For each of 7 crystals that contain selenium, the table gives the volume per atom and maximum zone-centre phonon frequency without LO shift as calculated with PET-OMat-S in UPET. These results say nothing about whether every crystal listed can be made, and some of them exist only on paper.

```
crystal,structure,volume per atom (Å³),"max. phonon at Γ, no LO shift (cm⁻¹)"
HgPb5TeSe5,P3m1,37.0,141.90
Zn2Hg4Te3Se3,Pm,31.2,185.73
Pb3SeS2,P31m,34.5,200.06
MgSnSe2,R-3m,24.6,219.61
Ca3SiSe,P3m1,29.0,325.14
MgZn2Se2S,I-4m2,23.5,330.11
BeCd2PbSe4,Pmm2,28.0,509.56
```

On the whole, the volume per atom falls as the maximum zone-centre phonon frequency without LO shift rises. Compare Pb3SeS2 with Zn2Hg4Te3Se3: the maximum zone-centre phonon frequency without LO shift is 200.06 cm⁻¹ against 185.73 cm⁻¹, so higher for Pb3SeS2, while the volume per atom of Pb3SeS2 is larger, 34.5 Å³ against 31.2 Å³. The mean volume per atom is 33.2 Å³ over the 3 crystals that contain lead and 27.1 Å³ over the remainder.